Calculated change in volume per atom and distance to the site's neighbours for point defects in crystals that contain molybdenum

Listed below are 8 point defects in crystals that contain molybdenum together with their change in volume per atom and distance to the site's neighbours. The values come from r2SCAN+D3(BJ) calculations performed in VASP.

```
crystal	crystal structure	defect	change in volume (%)	mean distance to neighbours (Å)
W3MoSeS7	P3m1	4.76% Sb	1.5	2.750
TaMoSe4	P-3m1	I-doped, cell of 36 atoms	1.0	2.812
TaMoSeS3	P3m1	16.7% As	0.9	2.523
NbMoSe2S2	P-6m2	W-doped, cell of 24 atoms	0.1	2.528
NbMo3S8	Pmm2	12.5% P	-0.9	2.403
MoSnS4	P-6m2	Ta-doped, cell of 24 atoms	-1.0	2.438
MoTe2	P2_1/m	12.5% Bi	-1.4	2.837
NbMoSe4	P-6m2	25% Cl	-3.0	2.531
```

The distance to the site's neighbours is largest for MoTe2 with 12.5% Bi and smallest for NbMo3S8 with 12.5% P, with values of 2.837 Å and 2.403 Å respectively. The change in volume per atom and the distance to the site's neighbours appear to be unrelated for the crystals considered here. The 5 crystals that contain sulfur have a mean distance to the site's neighbours of 2.528 Å, compared with 2.727 Å for the others.